This table collects calculated net spin moments per atom for 7 crystals of space group P-3m1, obtained with r2SCAN in the unnamed code. Before these calculations, the structures were relaxed with a different method, PBE+D3(BJ). The mean atomic mass is taken from the formula, so it is not an output of the calculations.

```
crystal,mean atomic mass (u),net moment per atom (μB)
V2Se3S,61.8,0.31
VMoS4,45.9,0.15
VWS4,60.5,0.15
ZrVS4,45.1,0.17
VReS4,60.9,0.20
ZrHf2VSe8,94.2,0.09
VSnS4,49.6,0.17
```

The largest net spin moment per atom belongs to V2Se3S, at 0.31 μB, while ZrHf2VSe8 has the smallest, at 0.09 μB. In this table, the net spin moment per atom and the mean atomic mass show no clear relation.